For 17 crystals that contain selenium we calculated the minimum direct gap, volume per atom and formation energy with PBEsol+D3 in SIESTA, and the results are gathered in the table below.

```
crystal	structure	minimum direct gap (eV)	volume per atom (Å³)	formation energy (eV/atom)
Mg5ZnSe6	Cmmm	1.01	19.78	-1.207
Zn2SeS	P3m1	1.72	20.76	-0.664
LiInSe2	R-3m	1.01	20.76	-0.925
MgZn3Se2S2	P3m1	1.80	21.13	-0.898
Ga4Se3S	P3m1	0.88	22.97	-0.641
P2Te2Se	R-3m	0.39	23.54	0.050
MgCd3Se2S2	P3m1	1.07	25.08	-0.807
CdHgSeS	P3m1	0.19	25.57	-0.470
Cd5Se2S3	R3m	0.78	25.70	-0.629
Cd2SeS	P3m1	0.85	26.06	-0.614
Cd2HgSe2S	I-4m2	0.25	26.57	-0.471
In2SeS	R3m	0.43	27.02	-0.579
Na3LuCdSe4	P-43m	1.32	27.26	-0.936
In4Se3S	C2/m	0.40	27.94	-0.550
Cd4TeSe3	P-43m	0.61	28.95	-0.454
InSe	P6_3/mmc	0.30	29.05	-0.521
BaNa3LuSe4	P-43m	2.67	31.47	-1.221
```

As a rule of thumb for this table, a higher formation energy goes along with a smaller minimum direct gap, though not in every case. One exception to this is Zn2SeS, which has a higher formation energy than Mg5ZnSe6 (−0.664 eV/atom against −1.207 eV/atom), yet its minimum direct gap of 1.72 eV is larger than the 1.01 eV of Mg5ZnSe6. Cd4TeSe3 and InSe also go against the tendency. The formation energy of Cd4TeSe3 is higher at −0.454 eV/atom, compared with −0.521 eV/atom for InSe, but its minimum direct gap is larger, 0.61 eV against 0.30 eV. Looking at the minimum direct gap, the values span from 0.19 eV for CdHgSeS to 2.67 eV for BaNa3LuSe4.